# Films that contain oxygen: calculated electron affinity and minimum direct gap

For this exercise we took 14 films that contain oxygen and calculated their electron affinity and minimum direct gap with PBEsol, using ABINIT. The results are in the table.

| crystal | crystal structure | film | electron affinity (eV) | minimum direct gap (eV) |
|---|---|---|---|---|
| Li2O(111) | antifluorite | 10.6 Å | 0.908 | 3.1 |
| Si2SeO3(0001) | – | 7 Å, Se at the surface | 4.139 | 2.3 |
| Zn5Cd3Sn2O10(11-20) | – | 8 Å, Sn at the surface | 4.060 | 1.5 |
| TiO2(10-11) | P3_121 | 3.9 Å | 4.780 | 2.7 |
| ZnCdO2(11-20) | – | 8 Å, Cd at the surface | 5.061 | 0.7 |
| Al3InO6(0001) | – | 9 Å, In at the surface | 2.501 | 2.1 |
| ZnHgO2(11-20) | P3m1 | 10.0 Å | 5.482 | 0.7 |
| TiSiN2O(010) | Cc | 8.7 Å | 3.375 | 1.8 |
| Lu2O3(0001) | P-3m1 | 11.3 Å | 2.728 | 3.8 |
| Zn5Cd3Hg2O10(11-20) | – | 8 Å, Hg at the surface | 5.107 | 1.0 |
| Ti2SO3(101) | – | 10 Å, S at the surface | 5.692 | 1.6 |
| Ti2SeO3(101) | – | 10 Å, Se at the surface | 5.490 | 0.9 |
| HfTiO4(100) | C2 | 9.7 Å | 4.630 | 3.1 |
| LuYO3(11-20) | P3m1 | 7.2 Å | 1.676 | 2.8 |

The electron affinity and the minimum direct gap tended to move in opposite directions. Crystals whose electron affinity was larger mostly had a minimum direct gap that was smaller. The trend did not hold for every pair. HfTiO4(100) had the larger electron affinity (4.630 eV against 2.501 eV), yet its minimum direct gap (3.1 eV) was larger than that of Al3InO6(0001) (2.1 eV). We split the table into two groups. The 4 crystals that contain zinc had a mean minimum direct gap of 1.0 eV, and the rest had a mean of 2.4 eV.